11 crystals that contain lead. Columns: mean nearest-neighbour distance and formation energy. Values calculated with PET-MAD-S 1.6, run in UPET. The mean atomic mass needs no calculation and is given from the formula.

```
crystal     structure  mean atomic mass (u)  mean nearest-neighbour distance (Å)  formation energy (eV/atom)
Hf2Si3PbN8         C2                    54                                 1.80                      -0.910
Si3Ge4Pb         P3m1                    73                                 2.45                       0.143
CsPbF3            R3c                    79                                 2.50                      -2.730
CuPb4Se4S4        R3m                   103                                 2.57                      -0.205
HgPbS2            R3m                   118                                 2.64                      -0.348
MgSn3Pb2S6     P4/mmm                    82                                 2.75                      -0.694
CuPt2Pb       Heusler                   165                                 2.78                      -0.021
Cd2PbSe2S       P-3m1                   104                                 2.85                      -0.675
Y2GaPb2As        Amm2                   123                                 2.96                      -0.650
GePb2Se3        P-3m1                   121                                 2.97                      -0.481
CsPbI2Br         Pmmm                   135                                 3.31                      -1.396
```

Where the mean nearest-neighbour distance is larger, the mean atomic mass is mostly higher too. GePb2Se3 vs CuPt2Pb: the mean nearest-neighbour distance of GePb2Se3 is larger (2.97 Å vs 2.78 Å), its mean atomic mass lower (121 u vs 165 u). Contrary to the trend. These calculations do not show whether all of these crystals can be made. Some exist only on paper.